This table summarises the distance to the site's neighbours and change in volume per atom of 13 point defects in crystals that contain cobalt. Each value comes from a CHGNet 0.3.0 calculation run in the chgnet package.

\begin{tabular}{lrrrr}
\hline
crystal & crystal structure & defect & mean distance to neighbours (Å) & change in volume (\%) \\
\hline
CoIrRu2 & P3m1 & 5.56\% Au & 2.7507 & 0.7 \\
AlCo & CsCl type & 6.25\% Ni & 2.4871 & 0.1 \\
Al4Co2CuIr & R-3m & Fe-doped, cell of 32 atoms & 2.4745 & -0.4 \\
TiCo2 & cubic Laves & 25\% Zr & 2.8612 & 3.9 \\
Co5Ir5Ru2 & P3m1 & 25\% Pt & 2.6763 & 0.6 \\
FeCo2Si & Heusler & Zn-doped, cell of 32 atoms & 2.5378 & 0.6 \\
FeCo2B & Pnma & 12.5\% Mn & 2.1438 & -0.1 \\
FeCo & P-3m1 & 25\% Ni, +1.5\% biaxial strain in the (0001) plane & 2.4902 & 0.3 \\
MnGaCo2 & Heusler & Pb-doped, cell of 32 atoms & 2.6540 & 3.3 \\
FeCoB2 & Amm2 & 16.7\% Ni, +2\% biaxial strain in the (100) plane & 2.1631 & 0.2 \\
Co4Si3Ge & R3 & 12.5\% Pt & 2.6529 & 4.7 \\
Co & hcp & 6.25\% Pt & 2.5699 & 3.0 \\
GaFeCo2 & Heusler & Si-doped, cell of 32 atoms & 2.4052 & -0.7 \\
\hline
\end{tabular}

The largest change in volume per atom in the table belongs to Co4Si3Ge with 12.5% Pt, at 4.7 %, and the smallest to Si-doped GaFeCo2, at -0.7 %. Crystals with a larger distance to the site's neighbours generally have a larger change in volume per atom as well, although the trend is not without exceptions. The tendency does not hold for CoIrRu2 with 5.56% Au and Co4Si3Ge with 12.5% Pt. The distance to the site's neighbours is 2.7507 Å for CoIrRu2 with 5.56% Au and 2.6529 Å for Co4Si3Ge with 12.5% Pt, while the change in volume per atom is 0.7 % and 4.7 % respectively, so the change in volume per atom of CoIrRu2 with 5.56% Au is smaller. Co5Ir5Ru2 with 25% Pt and Co with 6.25% Pt provide a further counter-example. The distance to the site's neighbours is larger for Co5Ir5Ru2 with 25% Pt than for Co with 6.25% Pt, at 2.6763 Å and 2.5699 Å respectively, whereas the change in volume per atom of Co5Ir5Ru2 with 25% Pt (0.6 %) is smaller than that of Co with 6.25% Pt (3.0 %).